Density and lattice parameter a of crystals of space group P4/m that contain oxygen from calculation

Calculations with MACE-MPA-0 in MACE 0.3.16 supply the density and lattice parameter a of the 13 crystals of space group P4/m that contain oxygen gathered in the following table. Mean atomic masses are taken from the formula rather than from the calculations.

| crystal | density (g/cm³) | mean atomic mass (u) | a (Å) |
|---|---|---|---|
| Li2WPbO6 | 6.6 | 50.09 | 5.60 |
| Sr2ZrSnO6 | 5.7 | 48.12 | 5.79 |
| Sr2TiSnO6 | 5.6 | 43.78 | 5.64 |
| Sr4ZrHf2TiO12 | 6.3 | 51.93 | 5.74 |
| Li2TaVO6 | 5.2 | 34.18 | 5.30 |
| Sr4Zr2HfTiO12 | 5.7 | 47.56 | 5.75 |
| Sr2HfSnO6 | 6.8 | 56.84 | 5.76 |
| Li2NbBiO6 | 5.4 | 41.18 | 5.56 |
| Li2WGeO6 | 5.8 | 36.63 | 5.25 |
| Li2TiWO6 | 5.1 | 34.16 | 5.33 |
| Li2VBiO6 | 5.2 | 36.98 | 5.40 |
| Te3SeO12 | 5.3 | 40.86 | 5.21 |
| MoTe3O12 | 5.2 | 41.92 | 5.29 |

Broadly, the lattice parameter a and the mean atomic mass move in the same direction: the larger the one, the higher the other, with some exceptions. An exception appears with Li2TiWO6 and Te3SeO12. Although Li2TiWO6 has the larger lattice parameter a (5.33 Å against 5.21 Å), its mean atomic mass of 34.16 u is lower than the 40.86 u of Te3SeO12. Of the crystals listed, Sr2ZrSnO6 has the largest lattice parameter a, 5.79 Å, and Te3SeO12 the smallest, 5.21 Å.